A table of density of states near the Fermi level and work function for films with (001) faces

This table gives calculated values of density of states near the Fermi level and work function for 10 films with (001) faces. The calculations were done with PBE in PySCF. Note for beginners: the structures were not relaxed with the same method. That step was done beforehand with PBEsol.

```
crystal     crystal structure                     film  DOS within 0.2 eV of the Fermi level (states/eV per atom)  work function (eV)
Ta(001)                   bcc                   21.3 Å                                                       1.11               3.831
HoN(001)            rock salt                    4.8 Å                                                       2.10               1.841
Ti(001)                   fcc                   10.1 Å                                                       1.90               3.755
Ti2N(001)            I4_1/amd                    6.6 Å                                                       0.69               3.434
MoGe2(001)             I4/mmm                    4.1 Å                                                       1.31               4.568
PrN(001)            rock salt                    5.0 Å                                                       2.39               1.774
Ag(001)                   fcc                    4.1 Å                                                       0.32               4.438
Hf2Au(001)                  –  12 Å, Hf at the surface                                                       1.41               4.130
Al(001)                   fcc                    4.0 Å                                                       0.53               4.726
YSb(001)            rock salt                   15.3 Å                                                       0.12               4.311
```

The density of states near the Fermi level and the work function tend to move in opposite directions in this table, although not without exception. Not every pair follows this. The work function of Hf2Au(001) (4.130 eV) is larger than that of Ti2N(001) (3.434 eV), even though Hf2Au(001) has a higher density of states near the Fermi level, 1.41 states/eV per atom against 0.69 states/eV per atom. MoGe2(001) and YSb(001) form another exception: MoGe2(001) has the higher density of states near the Fermi level (1.31 states/eV per atom against 0.12 states/eV per atom), yet its work function of 4.568 eV is larger than that of YSb(001), which is 4.311 eV.